**Crystals of four elements: effective hole mass and minimum direct gap**

This table gathers calculated effective hole mass and minimum direct gap for 12 crystals of four elements. The calculations were done in CP2K with PBE. We took the crystal structures as relaxed beforehand with PBEsol.

| crystal | hole mass (mₑ) | minimum direct gap (eV) |
|---|---|---|
| Ba3Nb2PbO9 (P6_3/mmc) | 1.0 | 2.85 |
| KLaZr2O6 (I-42m) | 1.3 | 3.67 |
| YScGa2O6 (P2_1/c) | 1.2 | 2.33 |
| Ti2SiSnO8 (Cmm2) | 1.9 | 1.61 |
| LiNb2AgO6 (R32) | 1.9 | 1.30 |
| NaAuRe2O8 (I-4) | 4.2 | 1.29 |
| SiGeSn2O8 (Cmm2) | 1.6 | 1.32 |
| Zr2SiSnO8 (Cmm2) | 2.1 | 2.79 |
| BaCaTi2O6 (Pm) | 1.2 | 2.31 |
| ZrSn2PbO6 (Fm-3m) | 0.4 | 1.74 |
| BaSc2ZrO6 (P2_1/c) | 2.7 | 3.26 |
| ZrSnPb2O6 (Cm) | 0.6 | 2.45 |

For these crystals, the effective hole mass and the minimum direct gap seem to vary independently of each other. NaAuRe2O8 has the largest effective hole mass here, 4.2 mₑ, while ZrSn2PbO6 has the smallest effective hole mass, 0.4 mₑ.